The table collects the calculated volume per atom and density of 8 crystals of space group Cmce, obtained with r2SCAN as implemented in the unnamed code. Unlike the other quantities, the mean atomic mass was not calculated but derived from the formula.

| crystal | mean atomic mass (u) | volume per atom (Å³) | density (g/cm³) |
|---|---|---|---|
| W | 184 | 19.19 | 15.91 |
| Pb | 207 | 36.59 | 9.40 |
| In | 115 | 28.97 | 6.58 |
| I | 127 | 44.25 | 4.76 |
| Se | 79 | 30.64 | 4.28 |
| Ba | 137 | 68.48 | 3.33 |
| Cl | 35 | 27.96 | 2.10 |
| K | 39 | 80.29 | 0.81 |

The density is highest for W (15.91 g/cm³) and lowest for K (0.81 g/cm³). In most cases, the mean atomic mass is higher where the density is higher. The tendency does not hold for In and Ba. With a density of 6.58 g/cm³, In exceeds Ba (3.33 g/cm³), but its mean atomic mass, 115 u, is lower than that of Ba, 137 u. The lower density of Ba cannot be attributed to lighter atoms, since its atoms are heavier than those of In. It arises instead from a larger volume per atom, 68.48 Å³ against 28.97 Å³.